Electron affinity, minimum direct gap and surface energy of films that contain aluminium

Calculations with LDA in GPAW 26.7.0 were performed for 12 films that contain aluminium, and the resulting electron affinity, minimum direct gap and surface energy are collected in the table below.

```
crystal          crystal structure    film  electron affinity (eV)  minimum direct gap (eV)  surface energy (J/m²)
AlInCu2O4(010)                C2/m   7.5 Å                     4.5                    0.342                   1.13
AlBAs2(11-20)                  R3m   5.5 Å                     4.0                    0.581                   0.73
Al2InSb2As(100)              I-4m2   8.6 Å                     4.3                    0.661                   0.65
Al3GaSbAs3(010)                 Cm  10.2 Å                     4.7                    0.940                   0.81
Al3Sb2As(010)                 Imm2  19.0 Å                     4.5                    0.976                   0.72
ScAlN2(11-20)                P-6m2   5.2 Å                     2.8                    1.021                   1.73
InAlSb2(11-20)                 R3m   8.9 Å                     4.2                    1.031                   0.59
AlIn2SbAs2(100)               Imm2   4.3 Å                     4.0                    1.261                   0.56
Al2InSb3(11-20)               P3m1   4.4 Å                     3.9                    1.400                   0.54
AlInSbAs(11-20)               P3m1   4.3 Å                     4.0                    1.531                   0.48
Al2PN(11-20)                  P3m1   3.4 Å                     3.3                    2.703                   0.58
Al2O3(0001)                   R-3c   6.5 Å                     2.0                    5.003                   1.98
```

In this set, the electron affinity is largest for Al3GaSbAs3(010) and smallest for Al2O3(0001), with values of 4.7 eV and 2.0 eV. As a rule, the crystals with the larger minimum direct gap are those with the smaller electron affinity. An exception is found in AlInSbAs(11-20) and ScAlN2(11-20): AlInSbAs(11-20) has the larger minimum direct gap of the two (1.531 eV against 1.021 eV), yet its electron affinity is larger than that of ScAlN2(11-20) (4.0 eV against 2.8 eV). Although the minimum direct gap of ScAlN2(11-20) (1.021 eV) is close to that of InAlSb2(11-20) (1.031 eV), their electron affinity differs clearly: 2.8 eV against 4.2 eV.